### Crystals that contain nickel: Sommerfeld coefficient, maximum lasting d-shell moment, quasiparticle mass enhancement and maximum instantaneous d-shell moment

Calculations with PBEsol+DMFT in w2dynamics 1.1.5 on the bands of Quantum ESPRESSO 7.5 provide the Sommerfeld coefficient, maximum lasting d-shell moment, quasiparticle mass enhancement and maximum instantaneous d-shell moment of the 17 crystals that contain nickel shown in the table below. The geometries were not optimised in this step, having previously been relaxed with PBEsol. The DMFT results are for the paramagnetic state at 600 K.

```
crystal	Sommerfeld coefficient γ (mJ/(K²·mol of atoms))	max. lasting moment of a d shell (μB)	mass enhancement	max. instantaneous moment of a d shell (μB)
CoNi3Ag4 (R3m)	17.5	1.6	3.6	1.87
Co3Ni4Pt (P2/m)	20.1	1.1	2.5	1.71
Co3Ni5 (P2/m)	20.5	1.1	2.5	1.69
FeNiP (P-62m)	8.9	1.0	2.4	1.93
SmNiO3 (cubic perovskite)	1.4	0.4	2.4	1.30
NiCl3 (R-3c)	3.3	0.7	2.3	1.39
Ni3Ag4Mo (R3m)	5.1	0.4	2.3	1.81
Co2Ni (I4/mmm)	16.4	0.8	2.2	1.63
Co3Ni2IrRu2 (Pmmm)	10.5	0.9	1.9	1.65
NiAg2GeSe4 (Pmn2_1)	2.8	0.4	1.6	1.04
NiSe (rock salt)	2.4	0.2	1.6	1.05
Ga2CoNi (P4/mmm)	1.5	0.2	1.4	1.38
NiBr3 (R-3c)	2.4	0.3	1.3	1.15
Al3Ni4 (I4/mmm)	1.8	0.1	1.3	0.96
InNi4Sn2Sb (I4/mmm)	1.8	0.1	1.2	0.94
Ni2CuPt12 (I4/m)	4.8	0.4	1.2	1.05
In2Ni2SnSb (P-4m2)	1.1	0.0	1.1	0.95
```

Crystals with a larger quasiparticle mass enhancement tend, on the whole, to have a larger maximum lasting d-shell moment as well. SmNiO3 departs from this trend. Its quasiparticle mass enhancement is larger than that of Co3Ni2IrRu2 (2.4 against 1.9), yet its maximum lasting d-shell moment is smaller (0.4 μB against 0.9 μB). Of the crystals listed, CoNi3Ag4 has the largest quasiparticle mass enhancement, at 3.6, and In2Ni2SnSb the smallest quasiparticle mass enhancement, at 1.1. The 3 crystals that contain silver have a mean quasiparticle mass enhancement of 2.5, compared with 1.8 for the remainder.